For 9 crystals that contain oxygen, the band gap, mean nearest-neighbour distance and effective electron mass were calculated with r2SCAN, using VASP. The values are collected below. The mean atomic mass is read off the formula, so it does not depend on the calculations.

```
crystal	structure	mean atomic mass (u)	band gap (eV)	mean nearest-neighbour distance (Å)	electron mass (mₑ)
LaYIn2O6	P4/mmm	55.35	2.10	2.2213	0.71
SrTiO3	P6_3/mmc	36.70	2.26	2.0880	0.69
Mg2GaIn3O8	R-3m	42.20	2.65	2.0420	0.28
MoPbO4	I4_1/a	61.19	3.01	1.9184	1.03
ZnSiO3	R-3c	28.29	3.21	1.6880	0.34
Ba2SrSeO6	Fm-3m	53.72	3.32	2.1033	0.52
ZnCdSi4O10	Amm2	28.13	3.33	1.7372	0.44
Al4CdO7	C2/c	27.69	3.77	1.7910	0.42
Y3ScZrHfO10	Cm	46.34	4.85	2.1006	0.60
```

The mean nearest-neighbour distance ranges from 1.6880 Å for ZnSiO3 up to 2.2213 Å for LaYIn2O6. In most cases a crystal whose mean atomic mass is higher than another's also has a mean nearest-neighbour distance that is larger. This does not hold for MoPbO4 against Y3ScZrHfO10. With 61.19 u its mean atomic mass is higher than the 46.34 u of Y3ScZrHfO10, but its mean nearest-neighbour distance is smaller: 1.9184 Å compared with 2.1006 Å. These calculations say nothing about whether each crystal can be made, and some of them exist only on paper.